# Minimum direct gaps calculated for crystals of the ReO3 type

The table contains 6 crystals of the ReO3 type together with their minimum direct gaps, which were calculated with HSEsol in VASP 6.6.1. All crystals had first been relaxed with PBE, and these structures were then used for the calculations. No calculation was needed for the mean atomic mass, as it was obtained from the formula of each crystal.

| crystal | mean atomic mass (u) | minimum direct gap (eV) |
|---|---|---|
| AlF3 | 21.0 | 10.524 |
| ScF3 | 25.5 | 9.085 |
| YF3 | 36.5 | 9.710 |
| InF3 | 43.0 | 6.338 |
| LaF3 | 49.0 | 8.812 |
| WO3 | 58.0 | 2.386 |

I found that a larger minimum direct gap usually went together with a lower mean atomic mass. The trend was broken by YF3 and ScF3: although the minimum direct gap of YF3 (9.710 eV) was larger than that of ScF3 (9.085 eV), its mean atomic mass (36.5 u) was higher than that of ScF3 (25.5 u). The series ScF3 9.085 eV, YF3 9.710 eV, LaF3 8.812 eV replaced one element by the member below it in the same group, yet the minimum direct gap went up at some steps and down at others. AlF3 came out with the largest minimum direct gap, 10.524 eV, and WO3 with the smallest minimum direct gap, 2.386 eV.